Below are 10 crystals of space group Cm. Their minimum direct gaps were calculated using revPBE as implemented in GPAW. Before the calculations, the structures were relaxed using PBE. The mean atomic mass follows from the formula alone and needs no calculation.

| crystal | minimum direct gap (eV) | mean atomic mass (u) |
|---|---|---|
| Sc2Al3BN6 | 2.708 | 22 |
| Ca3Ti2SnO9 | 3.019 | 32 |
| Al2GaP3 | 1.821 | 36 |
| Y3AlO6 | 3.685 | 39 |
| Ba3Ti2SnO9 | 2.630 | 51 |
| Ga6SbAsP4 | 0.226 | 62 |
| Ti2SnPb3O9 | 2.237 | 65 |
| Ge3TeSeS | 0.622 | 76 |
| Ge2Sn2Te3S | 0.506 | 100 |
| Ge2Bi2Te5 | 0.375 | 133 |

On the whole, the minimum direct gap is smaller where the mean atomic mass is higher. Compare Y3AlO6 and Sc2Al3BN6: 39 u against 22 u for the mean atomic mass, but 3.685 eV against 2.708 eV for the minimum direct gap, so the minimum direct gap of Y3AlO6 is larger despite its higher mean atomic mass. A second case of this kind involves Ba3Ti2SnO9 and Al2GaP3: with a mean atomic mass of 51 u against 36 u, Ba3Ti2SnO9 has the higher mean atomic mass of the two, but a minimum direct gap of 2.630 eV, which is larger than the 1.821 eV found for Al2GaP3. Of these crystals, Y3AlO6 has the largest minimum direct gap, at 3.685 eV, whilst Ga6SbAsP4 has the smallest minimum direct gap, at 0.226 eV. The mean minimum direct gap is 2.893 eV for the 4 crystals that contain oxygen and 1.043 eV for the others.